Crystals of space group C222: density, formation energy and volume per atom

For 9 crystals of space group C222 I computed the density, formation energy and volume per atom with optB88-vdW in SIESTA 5.4.2, and the results are collected in the table below.

```json
[
  {"crystal": "TiSi2O6", "density (g/cm³)": 2.3, "formation energy (eV/atom)": -2.94, "volume per atom (Å³)": 15.9},
  {"crystal": "TiC2O6", "density (g/cm³)": 2.7, "formation energy (eV/atom)": -1.66, "volume per atom (Å³)": 11.6},
  {"crystal": "Hf2TiO6", "density (g/cm³)": 4.0, "formation energy (eV/atom)": -3.39, "volume per atom (Å³)": 22.9},
  {"crystal": "Ge2BiSb3S8", "density (g/cm³)": 4.7, "formation energy (eV/atom)": -0.41, "volume per atom (Å³)": 24.6},
  {"crystal": "Ti3Si4Ge2", "density (g/cm³)": 4.9, "formation energy (eV/atom)": -0.39, "volume per atom (Å³)": 15.2},
  {"crystal": "Ge2BiSb3Se8", "density (g/cm³)": 5.8, "formation energy (eV/atom)": -0.19, "volume per atom (Å³)": 27.8},
  {"crystal": "Ge2BiSb3Te8", "density (g/cm³)": 6.2, "formation energy (eV/atom)": 0.00, "volume per atom (Å³)": 33.5},
  {"crystal": "TiTa2Si4Ge2", "density (g/cm³)": 8.0, "formation energy (eV/atom)": -0.32, "volume per atom (Å³)": 15.4},
  {"crystal": "Ta3Si4Ge2", "density (g/cm³)": 9.5, "formation energy (eV/atom)": -0.24, "volume per atom (Å³)": 15.5}
]
```

Crystals with a higher density tend to have a higher formation energy as well, though the trend is not strict. This does not hold for TiTa2Si4Ge2 and Ge2BiSb3Se8: the density of TiTa2Si4Ge2 is higher (8.0 g/cm³ compared with 5.8 g/cm³), but its formation energy is lower, -0.32 eV/atom against -0.19 eV/atom. Of all the entries, Ta3Si4Ge2 shows the highest density (9.5 g/cm³) and TiSi2O6 the lowest (2.3 g/cm³).